Using SIESTA with WC, we calculated the band gap, effective hole mass and effective electron mass of 15 crystals of four elements. The results are tabulated here. All structures had previously been relaxed at the PBE level.

| crystal | structure | band gap (eV) | hole mass (mₑ) | electron mass (mₑ) |
|---|---|---|---|---|
| NaLiAl2O4 | Pc | 4.0 | 2.857 | 0.44 |
| LuNbSi2O8 | I-4m2 | 2.6 | 2.810 | 2.10 |
| CaCdC2O6 | R-3 | 3.3 | 2.086 | 0.83 |
| ZrSi2GeO8 | I-4m2 | 1.0 | 1.940 | 0.36 |
| Li2TaNbO6 | R-3 | 2.7 | 1.797 | 0.60 |
| ZrHfGe2O8 | C2/m | 1.1 | 1.680 | 0.32 |
| ScAl2GaO6 | R3 | 4.3 | 1.661 | 0.43 |
| Ba3ZrTi2O9 | Amm2 | 2.6 | 1.450 | 0.79 |
| Si2GeSnO8 | P2/m | 1.8 | 1.419 | 0.29 |
| Ba2SrTi3O9 | P3m1 | 2.4 | 1.391 | 1.25 |
| Mg2ZnCdO4 | P4mm | 0.5 | 0.718 | 0.23 |
| Al2GaInN4 | Pm | 1.6 | 0.533 | 0.21 |
| Bi4PClO4 | C2/m | 0.3 | 0.482 | 0.18 |
| ScGaInN3 | Imm2 | 1.0 | 0.469 | 0.13 |
| KInH2O2 | Amm2 | 1.1 | 0.376 | 0.59 |

The largest effective electron mass in the table belongs to LuNbSi2O8 (2.10 mₑ), the smallest to ScGaInN3 (0.13 mₑ). Crystals with a larger effective electron mass tend to have a larger band gap as well. This does not hold for Ba2SrTi3O9 and ScAl2GaO6: Ba2SrTi3O9 has the larger effective electron mass (1.25 mₑ against 0.43 mₑ), but its band gap is smaller (2.4 eV against 4.3 eV).